# Crystals that contain chlorine: net spin moments per atom

The data set covers 6 crystals that contain chlorine. Their net spin moments per atom are computed values, from revPBE calculations run in SIESTA 5.4.2. All structures were relaxed with PBE in an earlier step, and were not relaxed again for these calculations. Mean atomic masses are included for reference and are derived from the formulae, not from the calculations.

| crystal | structure | mean atomic mass (u) | net moment per atom (μB) |
|---|---|---|---|
| Na2MnCl4 | Pbam | 35 | 0.71 |
| Sc2Fe2N3Cl3 | P-6m2 | 35 | 0.70 |
| Sc2Mn2N3Cl3 | P-6m2 | 35 | 0.69 |
| Sc2Co2N3Cl3 | P-6m2 | 36 | 0.41 |
| Sc2Ni2N3Cl3 | P-6m2 | 36 | 0.25 |
| K2RuBr3Cl3 | R3m | 58 | 0.22 |

Of the crystals listed, K2RuBr3Cl3 has the smallest net spin moment per atom (0.22 μB) and Na2MnCl4 the largest (0.71 μB). On the whole, net spin moment per atom and mean atomic mass move in opposite directions: where the net spin moment per atom is larger, the mean atomic mass tends to be lower.